I computed the quasiparticle mass enhancement and maximum lasting d-shell moment for 9 crystals that contain platinum with PBEsol+DMFT, using w2dynamics 1.1.5 on the bands of Quantum ESPRESSO 7.5, and collect the results in the following table. Before these calculations, I relaxed the crystal structures with PBEsol. The DMFT results are for the paramagnetic state at 600 K.

```json
[
  {"crystal": "TiPt", "structure": "P2_1/m", "mass enhancement": 1.2, "max. lasting moment of a d shell (μB)": 0.181},
  {"crystal": "CoCu3Pt4O8", "structure": "R-3m", "mass enhancement": 2.1, "max. lasting moment of a d shell (μB)": 0.665},
  {"crystal": "PdPtSe4", "structure": "P2_1/c", "mass enhancement": 1.0, "max. lasting moment of a d shell (μB)": 0.062},
  {"crystal": "Co4Pt5", "structure": "I4/mmm", "mass enhancement": 2.5, "max. lasting moment of a d shell (μB)": 1.221},
  {"crystal": "CrPt2W5", "structure": "P-4m2", "mass enhancement": 1.3, "max. lasting moment of a d shell (μB)": 0.889},
  {"crystal": "Ni2Pt", "structure": "CdI2 type", "mass enhancement": 2.4, "max. lasting moment of a d shell (μB)": 0.424},
  {"crystal": "VPt4", "structure": "I4/m", "mass enhancement": 1.1, "max. lasting moment of a d shell (μB)": 0.340},
  {"crystal": "NiPt2", "structure": "I4/mmm", "mass enhancement": 1.4, "max. lasting moment of a d shell (μB)": 0.352},
  {"crystal": "Co2PdPt", "structure": "Pmmm", "mass enhancement": 4.3, "max. lasting moment of a d shell (μB)": 1.557}
]
```

Crystals with a larger maximum lasting d-shell moment mostly have a larger quasiparticle mass enhancement as well. I note an exception in CrPt2W5 and Ni2Pt: CrPt2W5 has the larger maximum lasting d-shell moment (0.889 μB, against 0.424 μB for Ni2Pt), while its quasiparticle mass enhancement of 1.3 is smaller than the 2.4 of Ni2Pt. I average the maximum lasting d-shell moment separately: 1.148 μB for the 3 crystals that contain cobalt, and 0.375 μB for the rest.